### Properties of point defects in crystals that contain tungsten: distance to the site's neighbours and maximum gap near the Fermi level

Calculations with PBE, performed in GPAW 26.7.0, provide the distance to the site's neighbours and maximum gap near the Fermi level of the 8 point defects in crystals that contain tungsten shown below.

```
crystal  crystal structure                                                              defect  mean distance to neighbours (Å)  max. gap near the Fermi level (eV)
WTeO6                  R-3  Mo-doped, +1% biaxial strain in the (0001) plane, cell of 32 atoms                           1.9084                                 1.5
WO3                 P6/mmm                                                            11.1% Ta                           1.9764                                 0.7
WSBr                 F-43m                                           V-doped, cell of 24 atoms                           2.3043                                 0.3
WSe2                     –                                    P-doped, sheet, cell of 36 atoms                           2.4509                                 1.3
WS2                      –                                                     4.17% As, sheet                           2.5863                                 1.7
WTeSe                    –                                                       25% Nb, sheet                           2.6845                                 1.2
W3Se2S4                  –                                                     12.5% Sb, sheet                           2.7899                                 1.6
WTe2                     –                                                     8.33% Bi, sheet                           2.9966                                 0.3
```

Values of the distance to the site's neighbours extend from 2.9966 Å in the case of WTe2 with 8.33% Bi to 1.9084 Å in the case of Mo-doped WTeO6. A trend linking the distance to the site's neighbours to the maximum gap near the Fermi level cannot be discerned among these values.